## On the density of states near the Fermi level and surface energy of films with (110) faces

Calculations with PBE in FLEUR gave the density of states near the Fermi level and surface energy of 9 films with (110) faces, which are collected in the table below.

```
crystal,crystal structure,film,DOS within 0.2 eV of the Fermi level (states/eV per atom),surface energy (J/m²)
Pt(110),fcc,7.0 Å,1.913,1.845
Ir(110),fcc,4.1 Å,1.620,2.874
HfTi2(110),C2/m,8.8 Å,1.361,1.811
Ta(110),bcc,11.7 Å,1.357,2.344
Nb(110),bcc,9.4 Å,1.345,2.081
TiCu(110),P4/nmm,8.8 Å,0.834,1.815
NaBi(110),P4/mmm,12.2 Å,0.608,0.306
HfPd2(110),I4/mmm,12.1 Å,0.536,1.438
HfNbC2(110),P4/mmm,6.9 Å,0.271,1.460
```

The highest surface energy in the table was that of Ir(110) (2.874 J/m²), and the lowest was that of NaBi(110) (0.306 J/m²). Crystals with a higher surface energy tended to have a higher density of states near the Fermi level as well. One exception was Ta(110), whose surface energy of 2.344 J/m² was higher than the 1.845 J/m² of Pt(110), while its density of states near the Fermi level, 1.357 states/eV per atom, was lower than that of Pt(110), 1.913 states/eV per atom. Although their surface energy was almost identical, 1.845 J/m² for Pt(110) and 1.815 J/m² for TiCu(110), the two differed clearly in density of states near the Fermi level, with 1.913 states/eV per atom against 0.834 states/eV per atom.